Computed bulk modulus and mean nearest-neighbour distance of crystals of space group P-43m

We compute the bulk modulus and mean nearest-neighbour distance of 10 crystals of space group P-43m with AM05, using SIESTA 5.4.2, and collect the results in the table.

| crystal | bulk modulus (GPa) | mean nearest-neighbour distance (Å) |
|---|---|---|
| Na2Cd3Te4 | 30 | 2.893 |
| NbCu3Te4 | 31 | 2.611 |
| CuAg3Br4 | 34 | 2.547 |
| NbCu3S4 | 42 | 2.326 |
| Cu3AgBr4 | 42 | 2.489 |
| In4Sb3P | 45 | 2.706 |
| Mg3ZnSe4 | 51 | 2.517 |
| GaIn3As4 | 58 | 2.556 |
| AlB3P4 | 135 | 2.060 |
| Zn3CdO4 | 159 | 2.004 |

At 2.893 Å, the mean nearest-neighbour distance of Na2Cd3Te4 exceeds that of every other crystal here, and at 2.004 Å, the mean nearest-neighbour distance of Zn3CdO4 falls below all the rest. Crystals with a larger mean nearest-neighbour distance mostly have a lower bulk modulus. GaIn3As4 and NbCu3S4 run against this tendency: GaIn3As4 has the larger mean nearest-neighbour distance of the two (2.556 Å against 2.326 Å), yet its bulk modulus, 58 GPa, is higher than that of NbCu3S4, 42 GPa.